Here we look at 19 crystals of space group Cmm2. For each one, the table gives the lattice parameter b and mean nearest-neighbour distance as calculated with LDA using SIESTA.

| crystal | b (Å) | mean nearest-neighbour distance (Å) |
|---|---|---|
| Nb2WMoSi8 | 7.95 | 2.61 |
| Ta2WMoSi8 | 7.92 | 2.61 |
| Hf2WMoSi8 | 8.12 | 2.61 |
| Zr2TiTa5Si4 | 8.82 | 2.60 |
| V2WMoSi8 | 7.75 | 2.54 |
| FeCo2Ni2W3 | 7.26 | 2.52 |
| Zn2Cd3Hg3Se8 | 8.43 | 2.51 |
| Mg3Zn2Hg3Se8 | 8.42 | 2.50 |
| ZnCd3Te2S2 | 8.53 | 2.47 |
| Fe3Co2Ni2W | 7.02 | 2.42 |
| Ti2VWS8 | 8.18 | 2.31 |
| NbW2MoC4 | 5.83 | 2.18 |
| Hf2TiNbO8 | 6.69 | 1.99 |
| Hf2NbFeO8 | 6.68 | 1.99 |
| Ir2RuWO8 | 6.40 | 1.94 |
| TiIr2WO8 | 6.65 | 1.91 |
| WSiGe2O8 | 6.24 | 1.85 |
| SiGe2SnO8 | 6.31 | 1.84 |
| HfSiGe2O8 | 6.35 | 1.84 |

Next, compare lattice parameter b and mean nearest-neighbour distance. In this table, a larger lattice parameter b usually goes along with a larger mean nearest-neighbour distance. Not every pair follows it. Compare ZnCd3Te2S2 and Ta2WMoSi8: the lattice parameter b of ZnCd3Te2S2 is 8.53 Å, that of Ta2WMoSi8 is 7.92 Å, but for the mean nearest-neighbour distance we find 2.47 Å for ZnCd3Te2S2 and 2.61 Å for Ta2WMoSi8, so the mean nearest-neighbour distance of ZnCd3Te2S2 is smaller.